Crystals that contain phosphorus: elastic constant C13 and volume per atom

I ran PET-OMAD-S calculations in UPET 0.3.1 for 10 crystals that contain phosphorus. The table gives their elastic constant C13 and volume per atom.

| crystal | C13 (GPa) | volume per atom (Å³) |
|---|---|---|
| Al2PN (R-3m) | 89.33 | 11.826 |
| Ag3Pb3AsP2 (P-6) | 60.52 | 21.245 |
| ZnSnP2 (I-42d) | 54.75 | 22.279 |
| Al2InP2N (P3m1) | 54.25 | 18.558 |
| Ga2InAsP2 (I-4m2) | 52.98 | 22.672 |
| Al2InAs2P (I-4m2) | 52.98 | 23.624 |
| AlGa4P5 (R3m) | 40.67 | 20.180 |
| Ga3InSb3P (R3m) | 30.96 | 27.612 |
| RbTi2PC (P4mm) | 22.14 | 22.645 |
| Na3PSe4 (P-42_1c) | 14.92 | 23.665 |

Al2PN comes out with the highest elastic constant C13, 89.33 GPa. At the other end is Na3PSe4, with 14.92 GPa. Crystals with a larger volume per atom mostly have a lower elastic constant C13. It is a tendency, not a strict rule. Against this, Ag3Pb3AsP2 has a larger volume per atom than Al2InP2N (21.245 Å³ against 18.558 Å³). Its elastic constant C13, 60.52 GPa, is higher than that of Al2InP2N, 54.25 GPa. Likewise, ZnSnP2 and AlGa4P5 do not follow it. For volume per atom, ZnSnP2 comes out at 22.279 Å³ and AlGa4P5 at 20.180 Å³, so ZnSnP2 has the larger volume per atom. For elastic constant C13, ZnSnP2 gives 54.75 GPa and AlGa4P5 gives 40.67 GPa, so the elastic constant C13 of ZnSnP2 is higher. ZnSnP2 has a volume per atom of 22.279 Å³ and RbTi2PC one of 22.645 Å³, nearly the same. The elastic constant C13 is 54.75 GPa for ZnSnP2 but 22.14 GPa for RbTi2PC. Whether every crystal here can be made is a separate question. These calculations do not answer it, and some of the crystals exist only on paper.